**Calculated maximum shift of a host atom and outward shift of the neighbours for rubidium vacancies**

For 10 rubidium vacancies we calculated the maximum shift of a host atom and outward shift of the neighbours with PBEsol in the unnamed plane-wave code, and the table collects those values.

\begin{tabular}{lrrrr}
\hline
crystal & crystal structure & defect & max. shift of a host atom (Å) & mean outward shift of neighbours (Å) \\
\hline
CsRbO2 & Imm2 & Rb vacancy, cell of 31 atoms & 0.35 & 0.28 \\
CsRb3H4 & Pm-3m & Rb vacancy, cell of 31 atoms & 0.26 & 0.25 \\
Rb3KH2F2 & I4/mmm & Rb vacancy (next to 4 F and 2 H), cell of 31 atoms & 0.22 & 0.17 \\
Rb4FeAgF8 & C2/m & Rb vacancy (site 1 of 2), cell of 27 atoms & 0.36 & 0.16 \\
Rb3As5O9 & P31m & Rb vacancy, cell of 33 atoms & 0.43 & 0.09 \\
RbLaS2 & R-3m & Rb vacancy, cell of 27 atoms & 0.08 & 0.07 \\
Rb2AgPdF6 & I4/mmm & Rb vacancy, cell of 29 atoms & 0.12 & 0.07 \\
RbBF4 & Cmcm & Rb vacancy, cell of 35 atoms & 0.21 & 0.06 \\
Rb2WCl6 & Fm-3m & Rb vacancy, cell of 35 atoms & 0.04 & 0.01 \\
Rb3Cr2Cl9 & P6\_3/mmc & Rb vacancy (12-fold site), cell of 27 atoms & 0.20 & 0.00 \\
\hline
\end{tabular}

Among these crystals, the Rb vacancy in CsRbO2 has the largest outward shift of the neighbours, 0.28 Å, while the Rb vacancy in Rb3Cr2Cl9 has the smallest, 0.00 Å. A crystal with a larger outward shift of the neighbours here usually also has a larger maximum shift of a host atom, though it isn't a strict rule. If you compare the Rb vacancy in CsRb3H4 with the Rb vacancy in Rb3As5O9, it goes against the trend. The Rb vacancy in CsRb3H4 has the larger outward shift of the neighbours (0.25 Å against 0.09 Å), and still its maximum shift of a host atom (0.26 Å) is smaller than that of the Rb vacancy in Rb3As5O9 (0.43 Å).